## Calculated band gap and effective electron mass of crystals that contain magnesium

Listed below are 11 crystals that contain magnesium with their band gap and effective electron mass, calculated in SIESTA at the AM05 level. The structures used here come from a prior relaxation with PBE. The calculations do not determine the mean atomic mass, which the formula gives.

```
crystal    structure  mean atomic mass (u)  band gap (eV)  electron mass (mₑ)
MgZnCd2O4       P3m1                    47           0.40                0.11
MgZn4CdO6       P3m1                    41           0.47                0.16
Mg4CdSe5         R3m                    60           1.74                0.17
MgZn4O5           Cm                    37           1.22                0.19
MgZn5O6         P3m1                    37           1.16                0.19
MgCdSn2O6         R3                    47           1.48                0.21
Mg2ZnCdO4       P4mm                    36           0.45                0.23
Mg4Zn3O7        Imm2                    29           2.16                0.26
Mg2ZrTiO6     P4/mmm                    28           0.58                0.28
Mg5ZnO6         C2/m                    24           3.44                0.31
Mg2ZnGeO4       P4mm                    31           0.73                0.42
```

The effective electron mass is largest for Mg2ZnGeO4, at 0.42 mₑ, and smallest for MgZnCd2O4, at 0.11 mₑ. The effective electron mass and the mean atomic mass tend to move in opposite directions: where the effective electron mass is larger, the mean atomic mass is mostly lower. Compared with Mg2ZrTiO6, Mg2ZnGeO4 has a larger effective electron mass (0.42 mₑ against 0.28 mₑ) but a mean atomic mass that is higher (31 u against 28 u). This pair runs against the tendency. The 5 crystals that contain cadmium have a mean effective electron mass of 0.18 mₑ, the others a mean of 0.28 mₑ.